We list below the mean nearest-neighbour distance and surface energy of 18 films that contain vanadium. None of these numbers is measured: all come from SevenNet-0 calculations run in SevenNet.

| crystal | crystal structure | film | mean nearest-neighbour distance (Å) | surface energy (J/m²) |
|---|---|---|---|---|
| NbVC2(110) | P4/mmm | 8.7 Å | 2.095 | 1.27 |
| VZn3(111) | Cu3Au type | 4.3 Å | 2.546 | 1.05 |
| VWN2(100) | Imm2 | 5.7 Å | 1.968 | 1.76 |
| VW2Si6(001) | Fmmm | 20.4 Å | 2.543 | 1.31 |
| VC(001) | rock salt | 12.3 Å | 2.036 | 1.47 |
| VInO4(010) | P2/c | 11.5 Å | 1.851 | 0.46 |
| VO2(100) | P4_2/mnm | 11.5 Å | 1.850 | 0.64 |
| VNiPt(010) | Imm2 | 5.5 Å | 2.524 | 2.30 |
| TaVN2(11-20) | P-6m2 | 7.2 Å | 2.020 | 1.77 |
| Ta2VC3(010) | Immm | 8.7 Å | 2.109 | 1.48 |
| V2Ga5(100) | P4/mbm | 13.5 Å | 2.618 | 1.32 |
| TiVO4(010) | Cmmm | 6.6 Å | 1.854 | 0.32 |
| TiVGe4(110) | F222 | 4.3 Å | 2.610 | 0.77 |
| VNi3(100) | I4/mmm | 5.2 Å | 2.435 | 2.28 |
| NbVC(010) | P2_1/m | 6.0 Å | 2.027 | 2.76 |
| VMnAs(100) | P4/nmm | 8.9 Å | 2.480 | 1.41 |
| TiVSi2Ge2(100) | C2 | 8.3 Å | 2.534 | 1.07 |
| VMn2Al(110) | Heusler | 6.1 Å | 2.475 | 2.29 |

Knowing the mean nearest-neighbour distance of a crystal in this table tells us little about its surface energy. VNiPt(010) and TiVSi2Ge2(100) have nearly the same mean nearest-neighbour distance, 2.524 Å and 2.534 Å, but clearly different surface energies: 2.30 J/m² and 1.07 J/m². The mean nearest-neighbour distance ranges from 1.850 Å for VO2(100) up to 2.618 Å for V2Ga5(100).